This table contains maximum gap near the Fermi level and distance to the site's neighbours of 13 point defects in crystals that contain gallium. The values come from PBE+D3(BJ) calculations run in GPAW.

| crystal | crystal structure | defect | max. gap near the Fermi level (eV) | mean distance to neighbours (Å) |
|---|---|---|---|---|
| GaCuI4 | C2/m | 25% Si | 1.22 | 2.8800 |
| GaP | zinc blende | 6.25% Ge | 1.13 | 2.4107 |
| Ga4SeS3 | P3m1 | Si-doped, cell of 32 atoms | 1.05 | 2.2697 |
| Ga3InS4 | P3m1 | Si-doped, cell of 32 atoms | 1.03 | 2.2755 |
| Ga2TeSe | Cm | Br-doped, cell of 36 atoms | 0.80 | 2.6982 |
| Ga3Te2Se | Cm | 8.33% As | 0.62 | 2.4625 |
| Ga2SeS | P3m1 | Br-doped, cell of 32 atoms | 0.59 | 2.6827 |
| Ga4Se3S | P3m1 | Sn-doped, cell of 32 atoms | 0.48 | 2.6393 |
| Ga3InSe4 | Cm | 8.33% Si | 0.41 | 2.4281 |
| GaSe | R3m | Bi-doped, cell of 28 atoms | 0.37 | 2.6771 |
| Ga4In4Se7S | P3m1 | 25% Zn | 0.31 | 2.4097 |
| GaIn3Se3S | P3m1 | 8.33% Cd | 0.29 | 2.5982 |
| GaIn3Se4 | Pm | 16.7% Sn | 0.20 | 2.7307 |

Distance to the site's neighbours and maximum gap near the Fermi level show no consistent connection in these data. Similar distance to the site's neighbours does not imply similar maximum gap near the Fermi level: Br-doped Ga2TeSe (2.6982 Å, 0.80 eV) and Bi-doped GaSe (2.6771 Å, 0.37 eV) are an example.